Calculations with LDA in CP2K 2026.2 gave the volume per atom, formation energy and band gap of 15 crystals of space group R3m. The table shows the results.

```
crystal     volume per atom (Å³)  formation energy (eV/atom)  band gap (eV)
SiGe2C2                     12.7                      0.7319           0.00
Si7Ge3C4                    13.7                      0.2034           0.00
Si8Ge5C                     18.9                      0.2015           0.00
Si5GeC4                     12.0                      0.0037           0.00
Ga6InSb5P2                  26.2                     −0.1384           0.00
InSbTe3                     30.4                     −0.1998           0.00
In2AsP                      26.2                     −0.2088           0.00
Bi2Te2Se                    31.0                     −0.2287           0.24
InBiTeSe2                   27.7                     −0.3265           0.22
Ga4TeSe2S                   24.2                     −0.5195           0.55
Mg4SnTe4Se                  25.8                     −0.7310           0.00
Al2PN                       14.6                     −0.8482           0.00
MoS2                        16.8                     −1.1095           0.68
InGaZnO4                    11.5                     −1.8889           1.16
MgZn3O4                     11.6                     −1.9073           1.01
```

In this table, the formation energy of SiGe2C2 is the highest, at 0.7319 eV/atom. That of MgZn3O4 is the lowest, at −1.9073 eV/atom. The formation energy tends to fall as the band gap rises. When the band gap is larger, the formation energy is mostly lower. An exception is Bi2Te2Se. Its band gap of 0.24 eV is larger than the 0.00 eV of Al2PN. Its formation energy of −0.2287 eV/atom is higher than the −0.8482 eV/atom of Al2PN. Among these crystals, 4 contain germanium. Their mean formation energy is 0.2851 eV/atom. For the rest it is −0.7370 eV/atom.

The volumes given by LDA are usually a little too small, and the densities a little too high.